# Calculated values of band gaps for crystals that contain scandium

Calculations with r2SCAN in the unnamed code were made for 7 crystals that contain scandium, and the band gaps obtained from them are listed below. The crystal structures had been relaxed beforehand with r2SCAN+rVV10. The mean atomic mass was derived from the formula of each crystal rather than from the calculations.

<table>
<tr><th>crystal</th><th>structure</th><th>mean atomic mass (u)</th><th>band gap (eV)</th></tr>
<tr><td>Sc2GeSe4</td><td>R3m</td><td>68</td><td>0.20</td></tr>
<tr><td>Sc2Te2Se</td><td>R-3m</td><td>85</td><td>0.47</td></tr>
<tr><td>ScB3N4</td><td>Imm2</td><td>17</td><td>0.00</td></tr>
<tr><td>ScInTe3</td><td>Cmc2_1</td><td>109</td><td>0.76</td></tr>
<tr><td>ScGeSbTe4</td><td>R3m</td><td>107</td><td>0.00</td></tr>
<tr><td>ScPbPI2</td><td>P-6m2</td><td>107</td><td>1.05</td></tr>
<tr><td>ScBP2</td><td>P-3m1</td><td>29</td><td>0.00</td></tr>
</table>

The band gap and the mean atomic mass went largely together: a larger band gap usually came with a higher mean atomic mass. One exception was Sc2GeSe4: its band gap was larger than that of ScGeSbTe4 (0.20 eV against 0.00 eV), yet its mean atomic mass, 68 u, was lower than the 107 u of ScGeSbTe4.